Each row is one of 7 crystals of space group R32. The columns give the density and net spin moment per atom. These are calculated values, obtained with PBE in Quantum ESPRESSO 7.5.

```
crystal    density (g/cm³)  net moment per atom (μB)
TiCrO3                4.84                     0.400
Fe6TeSe5              6.67                     0.000
ScFeO3                4.39                     1.000
Sc2TiBiO6             5.72                     0.079
TiFeO3                4.79                     0.800
KCuBi2O6              7.10                     0.016
LiFeC2O6              3.01                     0.500
```

The table shows a trend. Where the density is higher, the net spin moment per atom is mostly smaller. Compare ScFeO3 and LiFeC2O6. ScFeO3 has the higher density, 4.39 g/cm³ against 3.01 g/cm³. But its net spin moment per atom is larger, 1.000 μB against 0.500 μB.

Of the crystals listed, 4 contain iron. On average their density is 4.71 g/cm³. The other crystals average 5.89 g/cm³. Among these crystals, the density of KCuBi2O6 is highest, at 7.10 g/cm³. The density of LiFeC2O6 is lowest, at 3.01 g/cm³.

Volumes from PBE are usually a little larger than measured. Densities are therefore slightly too low.